# Calculated work function and maximum atomic spin moment for films with (100) faces

This table gives computed work function and maximum atomic spin moment for 9 films with (100) faces. The calculations used PBE as implemented in GPAW.

```
crystal          crystal structure                    film  work function (eV)  max. spin moment of an atom (μB)
TiNbO4(100)                  I-4m2                   3.9 Å               3.978                              0.00
Na2Ni2Au(100)                    –  7 Å, Ni at the surface               3.522                              0.76
TaMnSi4(100)                  C2/m                  11.7 Å               4.606                              1.19
Co3Ag(100)                  I4/mmm                   7.4 Å               4.542                              1.83
LiFe2AgAs2(100)                  –  8 Å, Ag at the surface               4.663                              2.11
MnFeGe4(100)                  I422                   5.9 Å               4.249                              2.24
KMnP(100)                   P4/nmm                   7.6 Å               3.045                              2.78
FeNi(100)                   P4/nmm                   3.7 Å               4.264                              2.83
Mn2GaSi(100)                Pmn2_1                   5.8 Å               4.458                              3.19
```

Mn2GaSi(100) has the largest maximum atomic spin moment in the table, at 3.19 μB. TiNbO4(100) has the smallest, at 0.00 μB. No systematic dependence of the work function on the maximum atomic spin moment appears in these data. The maximum atomic spin moment barely separates KMnP(100) (2.78 μB) from FeNi(100) (2.83 μB). The work function does, with 3.045 eV against 4.264 eV.